Crystals of space group P-4m2 that contain arsenic, calculated lattice parameter a, bulk modulus, elastic constant C13 and elastic constant C11

The table below lists the lattice parameter a, bulk modulus, elastic constant C13 and elastic constant C11 of 11 crystals of space group P-4m2 that contain arsenic, all calculated with PET-MAD-S 1.6 in UPET 0.3.1.

```
crystal,a (Å),bulk modulus (GPa),C13 (GPa),C11 (GPa)
CdPbAs2,4.3992,50.1,42,78.3
GaInBiAs,4.3541,46.7,36,79.6
Ga3AgAs2Te2,4.1383,52.9,40,93.7
AlIn5As6,4.2566,57.7,47,98.5
In2AsP,4.2447,60.2,49,102.4
GaInAs2,4.1515,58.2,44,105.9
GaAlAs2,4.0176,66.6,49,127.5
Al4As3P,3.9811,70.3,52,134.1
InBAsP,3.6574,92.6,67,142.5
Al4AsP3,3.9080,76.2,56,145.8
AlBAs2,3.6611,86.9,53,173.5
```

- Bulk modulus and elastic constant C11 broadly go together here: a higher bulk modulus usually comes with a higher elastic constant C11.
- It does not hold for CdPbAs2 against GaInBiAs: bulk modulus 50.1 GPa against 46.7 GPa, but elastic constant C11 78.3 GPa against 79.6 GPa, so the elastic constant C11 of CdPbAs2 is lower.
- For elastic constant C11, the extremes are AlBAs2 at 173.5 GPa and CdPbAs2 at 78.3 GPa, the former being the highest and the latter the lowest in the set.
- The 5 crystals that contain aluminium have a mean elastic constant C11 of 135.9 GPa, against 100.4 GPa for the others.